I ran LDA calculations in Quantum ESPRESSO 7.5 for 11 crystals of three elements, and the table collects the resulting Fermi velocities. Before these calculations, the structures had been relaxed with a different method, PBEsol. Unlike the other columns, the mean atomic mass does not depend on the calculations. It is given by the formula.

```
crystal	structure	mean atomic mass (u)	mean Fermi velocity (×10⁵ m/s)
Cu2PtRh	I4/mmm	106.27	2.6
TaAlN2	P3m1	58.99	3.2
FeCoPt2	P4/mmm	126.23	3.8
TiCoCu2	P4mm	58.47	2.7
MoSiC2	P3m1	37.01	3.8
TaNbN2	P-6m2	75.47	4.7
HfNbNi2	P4/mmm	97.20	3.5
WSiGe	I4mm	94.85	4.9
TaNbW2	P2/m	160.38	6.1
FeNiPd	Imm2	73.65	3.6
FeCoPt	P3m1	103.29	2.7
```

For these crystals, knowing the Fermi velocity does not help much in guessing the mean atomic mass. The Fermi velocity is highest for TaNbW2, with 6.1 ×10⁵ m/s, and lowest for Cu2PtRh, with 2.6 ×10⁵ m/s.